Crystals of space group P2_13: computed volume per atom, formation energy and density

The table below lists the volume per atom, formation energy and density of 13 crystals of space group P2_13, calculated with PET-OMAD-S in UPET 0.3.1. The mean atomic mass in the table is not a result of the calculations but follows directly from the formula.

\begin{tabular}{lrrrr}
\hline
crystal & volume per atom (Å³) & formation energy (eV/atom) & mean atomic mass (u) & density (g/cm³) \\
\hline
Na3PSe3 & 24.3 & -0.76 & 48.1 & 3.29 \\
Na3AsSe3 & 24.6 & -0.78 & 54.4 & 3.68 \\
PdSeS & 18.1 & -0.29 & 72.5 & 6.67 \\
In2AsP & 24.4 & -0.09 & 83.9 & 5.72 \\
RuGe & 14.0 & -0.33 & 86.8 & 10.27 \\
RhGe & 14.2 & -0.57 & 87.8 & 10.29 \\
GaPd & 14.5 & -0.70 & 88.1 & 10.08 \\
BeAu & 12.6 & -0.21 & 103.0 & 13.56 \\
PdTeSe & 21.5 & -0.30 & 104.3 & 8.06 \\
OsSi & 13.3 & -0.40 & 109.2 & 13.59 \\
AlPt & 14.4 & -1.04 & 111.0 & 12.80 \\
BaPtSi & 24.2 & -0.96 & 120.2 & 8.23 \\
BaPtAs & 25.2 & -0.96 & 135.8 & 8.94 \\
\hline
\end{tabular}

- The smallest volume per atom is obtained for BeAu (12.6 Å³) and the largest volume per atom for BaPtAs (25.2 Å³).
- Where a crystal has a higher density than another, its volume per atom is in most cases smaller.
- A counterexample is given by BaPtAs and Na3PSe3. Although BaPtAs has the higher density (8.94 g/cm³ against 3.29 g/cm³), a larger volume per atom is obtained for it (25.2 Å³ against 24.3 Å³).
- For BaPtAs, the volume per atom is larger than for Na3PSe3, yet the density is higher. This follows from the mean atomic masses, 135.8 u for BaPtAs against 48.1 u for Na3PSe3: density is mean atomic mass divided by volume per atom, and the mass ratio exceeds the volume ratio.